Crystals of three elements, bulk modulus, volume per atom and Young's modulus

The data set covers 10 crystals of three elements. For each of them the table gives the bulk modulus, volume per atom and Young's modulus, calculated with SevenNet-0 in SevenNet.

```
crystal                     bulk modulus (GPa)  volume per atom (Å³)  Young's modulus (GPa)
CsCdBr3 (cubic perovskite)               25.89                  35.4                   27.5
Ga2InSb3 (Cm)                            37.68                  32.2                   36.2
LuSc7Te (P-6)                            62.74                  25.0                   38.2
V6SnSb (Pm-3)                           150.96                  15.2                  126.5
HfTiCu3 (P2_1/m)                        134.45                  14.9                   73.6
Sr2TeO5 (C2/c)                           88.75                  14.8                  118.9
In3SbO6 (R3)                            119.20                  13.7                  111.7
Nb4Co7Cu (P2/m)                         201.12                  12.9                  146.4
Al2NiCu (Cm)                            135.89                  12.8                   87.3
Al2GaN3 (P3m1)                          194.60                  11.0                  249.1
```

The volume per atom ranges from 11.0 Å³ for Al2GaN3 up to 35.4 Å³ for CsCdBr3. Crystals with a larger volume per atom mostly have a lower bulk modulus. Against this tendency, the bulk modulus of V6SnSb (150.96 GPa) is higher than that of In3SbO6 (119.20 GPa), although V6SnSb has a larger volume per atom (15.2 Å³ against 13.7 Å³). Of the crystals in the table, 3 contain copper. Their mean volume per atom is 13.5 Å³, while the others average 21.0 Å³.